Volume per atom, density and band gap in a set of crystals that contain oxygen

The table covers 8 crystals that contain oxygen. Its columns give the volume per atom, density and band gap, computed with r2SCAN+rVV10 in VASP 6.6.1. Unlike the other values, the mean atomic mass is simply worked out from the formula.

```
crystal         structure  mean atomic mass (u)  volume per atom (Å³)  density (g/cm³)  band gap (eV)
ScGaO3                R3c                    33                 10.61             5.09          4.628
Li3NbO4             I-43m                    22                  9.13             4.04          4.421
PbTiO3   cubic perovskite                    61                 12.04             8.36          1.916
TlCu7O4              P2/m                    59                 14.23             6.94          0.460
ZnCdO2                R3m                    52                 13.89             6.27          0.297
KWO3     cubic perovskite                    54                 12.05             7.47          0.000
TiTeO                P3m1                    64                 18.53             5.72          0.000
CdSnO2              P-6m2                    66                 16.89             6.47          0.000
```

Compare the volume per atom with the band gap. In most cases the crystal whose volume per atom is larger has the smaller band gap. TlCu7O4 is an exception. Its volume per atom is larger than that of KWO3 (14.23 Å³ against 12.05 Å³). Yet its band gap is larger: 0.460 eV against 0.000 eV. PbTiO3 and KWO3 have almost the same volume per atom: 12.04 Å³ and 12.05 Å³. Their band gap differs clearly, 1.916 eV against 0.000 eV.